## Band gap, mean nearest-neighbour distance and density of crystals that contain oxygen

The table below lists the band gap, mean nearest-neighbour distance and density of 16 crystals that contain oxygen, all calculated with PBEsol in VASP 6.6.1.

| crystal | band gap (eV) | mean nearest-neighbour distance (Å) | density (g/cm³) |
|---|---|---|---|
| Nb3WO8 (Cmmm) | 0.000 | 1.9981 | 7.111 |
| Li4NbO4 (I4/m) | 0.000 | 1.9237 | 3.231 |
| MgMnC2O6 (R-3) | 2.188 | 1.4621 | 3.421 |
| KLaZr2O6 (Pmm2) | 3.215 | 2.1774 | 5.397 |
| Zn2HgO3 (R3) | 0.000 | 2.0080 | 7.803 |
| LiGaO2 (R3m) | 0.835 | 1.8368 | 4.164 |
| La2AlRuO6 (P4/mmm) | 0.000 | 2.0568 | 7.299 |
| PbTiO3 (P6_3/mmc) | 1.917 | 2.0641 | 8.068 |
| V2InCuO6 (P4/mmm) | 0.000 | 2.0121 | 5.955 |
| Ti3NbO8 (C222) | 0.000 | 1.9506 | 4.301 |
| HfNb2VO8 (Pmmm) | 0.000 | 2.0119 | 6.538 |
| SmAsO4 (I4_1/a) | 0.000 | 1.8345 | 6.553 |
| ZnAl2GeO6 (P4/mmm) | 0.000 | 1.9581 | 4.603 |
| NbInPb2O6 (P4/mmm) | 0.895 | 2.1505 | 8.687 |
| Lu2Y2O (P4/mmm) | 0.000 | 2.5756 | 8.114 |
| SrHfO3 (R-3) | 4.573 | 2.1230 | 7.179 |

The density and the mean nearest-neighbour distance mostly rise together here. Not every pair fits. Zn2HgO3 has a density of 7.803 g/cm³ and KLaZr2O6 one of 5.397 g/cm³, so the density of Zn2HgO3 is higher, but the mean nearest-neighbour distance of Zn2HgO3 is smaller: 2.0080 Å, compared with 2.1774 Å for KLaZr2O6. Not every crystal in this set is necessarily one that can be made. Calculations like these do not settle that question, and some of the entries exist only on paper.